Calculations with PBEsol, run in VASP, gave the band gaps of 11 crystals that contain aluminium, which are listed in the table. Before these calculations, the structures were relaxed with PBE. The mean atomic mass was taken from the chemical formula and was not calculated.

```
crystal     structure  band gap (eV)  mean atomic mass (u)
TiAlCoPt         Pmmm            0.0                    82
Al6BiSb5        P-4m2            0.9                    82
LaAl2Co          Cmmm            0.0                    63
Al6CoRh5         Cmmm            0.0                    61
Al2NiAg          P2/m            0.0                    55
Lu2AlGaO6          R3            4.0                    54
Li2AlGaGe2        R3m            0.0                    43
AlAgO2           R-3m            1.4                    42
Al2AsP           P3m1            1.6                    40
AlInO3           R-3c            1.9                    38
AlBO3            R-3c            5.7                    17
```

A larger band gap tended to go with a lower mean atomic mass in this set. Against this tendency, Al6BiSb5 had a larger band gap than Al2NiAg (0.9 eV against 0.0 eV) but a mean atomic mass that was higher (82 u against 55 u). Averaged over the 4 crystals that contain oxygen, the band gap was 3.2 eV. For the other crystals, the mean was 0.4 eV.